### Films with (11-20) faces that contain sulfur: ionisation energy, band gap and electron affinity

The table covers 11 films with (11-20) faces that contain sulfur. For each one it lists the ionisation energy, band gap and electron affinity, as calculated in VASP with r2SCAN. Keep in mind that the structures were not relaxed with the same method: the relaxation was done with PBEsol.

```
crystal             crystal structure                    film  ionisation energy (eV)  band gap (eV)  electron affinity (eV)
Mg5SeS4(11-20)                    R3m                   8.1 Å                    6.57          3.676                    2.89
Mg3TeSeS(11-20)                  P3m1                   4.2 Å                    6.43          3.541                    2.89
MgZnSeS(11-20)                    R3m                  10.0 Å                    6.15          2.883                    3.27
MgS2(11-20)                      R-3m                   3.9 Å                    5.86          2.119                    3.74
Hg5Se4S(11-20)                    R3m                   6.5 Å                    5.51          0.972                    4.54
Ga2CS(11-20)                      R3m                  10.5 Å                    5.21          1.307                    3.91
ScInSeS(11-20)                      –  7 Å, Se at the surface                    4.90          1.289                    3.61
Pb5Se2S3(11-20)                  R-3m                   8.5 Å                    4.79          1.466                    3.32
KGdS2(11-20)                     R-3m                   8.1 Å                    4.73          2.597                    2.13
Sn2TeS(11-20)                    R-3m                   8.5 Å                    4.61          0.798                    3.81
Hg5Ge3Pb2S5(11-20)                  –  9 Å, Pb at the surface                    4.21          0.781                    3.43
```

If we sort the table by band gap, Mg5SeS4(11-20) comes out on top with 3.676 eV and Hg5Ge3Pb2S5(11-20) at the bottom with 0.781 eV. A higher ionisation energy usually goes with a larger band gap in this table. This is a tendency, and it has exceptions. Hg5Se4S(11-20) and KGdS2(11-20) run against this: Hg5Se4S(11-20) has the higher ionisation energy (5.51 eV against 4.73 eV), yet its band gap is smaller (0.972 eV against 2.597 eV). Among the crystals that contain magnesium, of which there are 4, the band gap averages 3.055 eV. The rest of the table averages 1.316 eV.